For 10 crystals of space group Pm-3m, Young's modulus, mean nearest-neighbour distance and Debye temperature were calculated with PET-OMAD-S, using UPET 0.3.1. The results are tabulated below.

```
crystal	Young's modulus (GPa)	mean nearest-neighbour distance (Å)	elastic Debye temperature (K)
Cs3RbI4	11	3.7797	90
RbAg3Br4	26	2.9889	146
CuAg3Br4	29	2.7961	148
RbLi3I4	23	3.2389	158
K4Br3Cl	21	3.2408	182
Sn4As3P	87	2.8316	262
Na8Se3S	37	2.8778	275
Y3TlC	150	2.6315	348
Na8SeO3	54	2.5196	375
Li8SeS3	71	2.4702	501
```

Of all entries, Y3TlC shows the highest Young's modulus (150 GPa) and Cs3RbI4 the lowest (11 GPa). As a rule, the Young's modulus is lower in crystals whose mean nearest-neighbour distance is larger. The tendency does not hold for Sn4As3P and Na8SeO3. Despite a larger mean nearest-neighbour distance (2.8316 Å against 2.5196 Å), Sn4As3P has a higher Young's modulus, 87 GPa against 54 GPa. A further case runs against the trend. Li8SeS3 has a mean nearest-neighbour distance of 2.4702 Å and a Young's modulus of 71 GPa, while Y3TlC has 2.6315 Å and 150 GPa, so Y3TlC has the larger mean nearest-neighbour distance of the two, yet its Young's modulus is higher. Compare CuAg3Br4 and Sn4As3P: mean nearest-neighbour distance nearly equal at 2.7961 Å and 2.8316 Å, Young's modulus well apart at 29 GPa and 87 GPa.